# Density of states near the Fermi level, mean nearest-neighbour distance and surface energy of films with (100) faces from calculation

We calculated the density of states near the Fermi level, mean nearest-neighbour distance and surface energy of 6 films with (100) faces with r2SCAN, using the unnamed plane-wave code, and collect the results in the table below.

```
crystal          crystal structure   film  DOS within 0.2 eV of the Fermi level (states/eV per atom)  mean nearest-neighbour distance (Å)  surface energy (J/m²)
Sr2FeCuSO3(100)             P4/nmm  3.8 Å                                                       0.24                               2.1217                  0.840
ThCu2Si2(100)               I4/mmm  8.2 Å                                                       0.44                               2.4924                  1.726
LaRu2As2(100)               I4/mmm  8.4 Å                                                       0.65                               2.5381                  1.423
VCoB2(100)                   I-4m2  5.9 Å                                                       0.66                               1.9316                  3.919
Zr2Au(100)                  I4/mmm  8.3 Å                                                       0.95                               2.9239                  1.915
VNi2(100)                     Immm  6.2 Å                                                       1.10                               2.3915                  2.881
```

The density of states near the Fermi level and the surface energy are positively correlated: where the density of states near the Fermi level is higher, the surface energy is usually higher too. This trend is not without exceptions. LaRu2As2(100) has a higher density of states near the Fermi level than ThCu2Si2(100) (0.65 states/eV per atom against 0.44 states/eV per atom), yet its surface energy is lower (1.423 J/m² against 1.726 J/m²).

Among the crystals considered, VNi2(100) has the highest density of states near the Fermi level (1.10 states/eV per atom), whereas Sr2FeCuSO3(100) has the lowest density of states near the Fermi level (0.24 states/eV per atom). A comparison of LaRu2As2(100) and VCoB2(100) reveals a clear difference in surface energy (1.423 J/m² and 3.919 J/m²) despite nearly equal values of the density of states near the Fermi level (0.65 states/eV per atom and 0.66 states/eV per atom).